## Change in volume per atom and distance to the site's neighbours of point defects in crystals that contain tin

This report covers 18 point defects in crystals that contain tin. Their change in volume per atom and distance to the site's neighbours were obtained from rev-vdW-DF2 calculations carried out with VASP.

```
crystal,crystal structure,defect,change in volume (%),mean distance to neighbours (Å)
GeSnO2,P4/nmm,"N-doped, cell of 32 atoms",-0.99,2.165
Sn4TeSe4S3,P3m1,11.1% As,-0.82,2.753
GeSnTeSe,Pmn2_1,25% Sb,0.42,3.095
Ge3SnTeSe3,Pm,16.7% P,-2.74,2.458
HfSn4Se10,P-3m1,8.33% Bi,0.32,2.876
WSnO5,Pmma,5% H,2.36,2.041
ZrSn3S8,C2/m,6.25% Sb,5.79,2.724
Sn2Se3S,Pc,12.5% Sb,-0.40,2.747
HfSnS4,P3m1,"Zr-doped, cell of 24 atoms",0.24,2.570
HfTaSnSe6,P3m1,"Bi-doped, cell of 36 atoms",1.09,2.816
SnBiSbSe4,R3m,"As-doped, cell of 28 atoms",-1.70,2.978
ZrSnSe3S,P3m1,"Sb-doped, cell of 24 atoms",0.40,2.764
Hf2PtSn2Se10,P3m1,10% Cl,0.36,2.860
Ge2Sn2Te3Se,Pm,"Bi-doped, cell of 32 atoms",-0.67,3.267
SnSe,I4/mmm,"12.5% Al, +0.75% biaxial strain in the (001) plane",-1.20,2.885
SnPbTe2,Amm2,"Sb-doped, cell of 24 atoms",-1.27,3.102
GeSnSe2,Pmn2_1,"Te-doped, cell of 32 atoms",1.36,2.967
ZrSnSe2S2,P3m1,"In-doped, cell of 36 atoms",-1.51,2.646
```

Among these crystals, WSnO5 with 5% H has the smallest distance to the site's neighbours, 2.041 Å, while Bi-doped Ge2Sn2Te3Se has the largest distance to the site's neighbours, 3.267 Å. Knowing the distance to the site's neighbours of a crystal in this table tells you little about its change in volume per atom. Averaged over the 13 crystals that contain selenium, the distance to the site's neighbours is 2.855 Å. For the remaining crystals the average is 2.520 Å. ZrSn3S8 with 6.25% Sb and Sn2Se3S with 12.5% Sb have almost the same distance to the site's neighbours, 2.724 Å and 2.747 Å, but their change in volume per atom differs clearly, 5.79 % against −0.40 %.